**Crystals of three elements: effective electron mass and band gap**

The following table gathers 13 crystals of three elements, together with their effective electron mass and band gap as calculated at the PW91 level in SIESTA 5.4.2. All calculations start from structures that were relaxed with PBE in a previous step.

| crystal | electron mass (mₑ) | band gap (eV) |
|---|---|---|
| SrIn2S4 (Cccm) | 0.3 | 2.2 |
| MnNiO3 (R-3) | 2.3 | 0.3 |
| Pb2SeS (R3m) | 0.6 | 0.8 |
| CrInO3 (Pna2_1) | 0.3 | 0.6 |
| TiSiO4 (F-43m) | 3.6 | 4.0 |
| SiGeO4 (P2_1) | 0.6 | 4.2 |
| Lu4Ti3O12 (R-3) | 1.4 | 2.7 |
| LuGaO3 (I4/mcm) | 0.3 | 3.6 |
| SiGeO4 (F-43m) | 0.6 | 4.0 |
| LaScO3 (P6_3/mmc) | 1.0 | 3.3 |
| K3SbTe4 (R3c) | 0.5 | 0.4 |
| Ta2Zn2O7 (C2/m) | 1.2 | 3.4 |
| ScInN2 (Pmmn) | 0.2 | 1.7 |

The effective electron mass and the band gap do not appear to be related in any clear way for these crystals. Grouping the crystals gives the following means for the effective electron mass: 0.3 mₑ for the 3 that contain indium, and 1.2 mₑ for the remainder. The effective electron mass is largest for TiSiO4, at 3.6 mₑ, and smallest for ScInN2, at 0.2 mₑ.